### Computed Poisson's ratio and Young's modulus of crystals of space group P6/mmm

For 9 crystals of space group P6/mmm I ran PBE calculations in VASP. The table gives the resulting Poisson's ratio and Young's modulus.

| crystal | Poisson's ratio | Young's modulus (GPa) |
|---|---|---|
| NaTl2 | 0.40 | 11.92 |
| WO3 | 0.24 | 278.47 |
| SrAu2 | 0.35 | 45.14 |
| Li3P | 0.28 | 38.26 |
| LuH2Cl | 0.29 | 75.65 |
| HfBe5 | 0.16 | 270.22 |
| NbB2 | 0.21 | 498.62 |
| VB2 | 0.17 | 565.57 |
| HfB2 | 0.14 | 552.46 |

The Poisson's ratio ranges from 0.14 for HfB2 to 0.40 for NaTl2. Where the Poisson's ratio is higher, the Young's modulus is mostly lower. NbB2 and HfBe5 go against this. NbB2 has the higher Poisson's ratio (0.21 against 0.16), yet its Young's modulus is higher: 498.62 GPa against 270.22 GPa. The 3 crystals that contain boron have a mean Poisson's ratio of 0.17. The others average 0.29.